## Calculated formation energy, density and mean nearest-neighbour distance for crystals of three elements

We calculated the formation energy, density and mean nearest-neighbour distance of 7 crystals of three elements with PBE, using VASP. The results are collected in the table. With PBE, volumes usually come out slightly too large and densities slightly too low.

```json
[
  {"crystal": "AlB2N3 (Imm2)", "formation energy (eV/atom)": -1.05, "density (g/cm³)": 3.41, "mean nearest-neighbour distance (Å)": 1.6217},
  {"crystal": "CrMoO6 (P4mm)", "formation energy (eV/atom)": -1.71, "density (g/cm³)": 3.43, "mean nearest-neighbour distance (Å)": 1.7172},
  {"crystal": "CaCu2O3 (Pmmn)", "formation energy (eV/atom)": -1.38, "density (g/cm³)": 4.63, "mean nearest-neighbour distance (Å)": 1.9468},
  {"crystal": "BaTiF6 (R-3)", "formation energy (eV/atom)": -3.66, "density (g/cm³)": 2.91, "mean nearest-neighbour distance (Å)": 1.9820},
  {"crystal": "Sc2GaN3 (P-3m1)", "formation energy (eV/atom)": -1.25, "density (g/cm³)": 5.10, "mean nearest-neighbour distance (Å)": 2.2096},
  {"crystal": "AlCoNi (Cm)", "formation energy (eV/atom)": -0.30, "density (g/cm³)": 6.87, "mean nearest-neighbour distance (Å)": 2.4258},
  {"crystal": "Na6SiO (P-6m2)", "formation energy (eV/atom)": -0.19, "density (g/cm³)": 1.66, "mean nearest-neighbour distance (Å)": 2.7044}
]
```

Sorting the crystals by density did not bring the formation energy into any clear order. The density was highest for AlCoNi (6.87 g/cm³) and lowest for Na6SiO (1.66 g/cm³).